Mean nearest-neighbour distance and minimum direct gap of crystals of space group C2/m: calculated values

Calculations with PBEsol in the unnamed code were made for 11 crystals of space group C2/m, and the mean nearest-neighbour distance and minimum direct gap obtained from them are listed below.

```
crystal     mean nearest-neighbour distance (Å)  minimum direct gap (eV)
Na2BiSbTe4                                3.109                      1.2
LuNbO4                                    1.957                      3.6
Ba2Sn3O8                                  2.146                      2.8
Y2Hf2O7                                   2.009                      4.5
Mg2As2O7                                  1.756                      3.4
In2Ag3BiO6                                2.104                      2.0
Li2ScGaO4                                 2.040                      3.9
Sc4Ga3N7                                  2.099                      1.0
Si                                        2.336                      0.4
Ca2As2O7                                  1.800                      3.6
Y4PIO4                                    2.385                      0.7
```

Among the crystals of the table, Na2BiSbTe4 had the largest mean nearest-neighbour distance, at 3.109 Å, and Mg2As2O7 the smallest, at 1.756 Å. In most cases, a crystal with a larger mean nearest-neighbour distance than another had a smaller minimum direct gap. This did not hold for Y2Hf2O7 and Mg2As2O7. The mean nearest-neighbour distance of Y2Hf2O7 was larger (2.009 Å against 1.756 Å), while its minimum direct gap was larger (4.5 eV against 3.4 eV).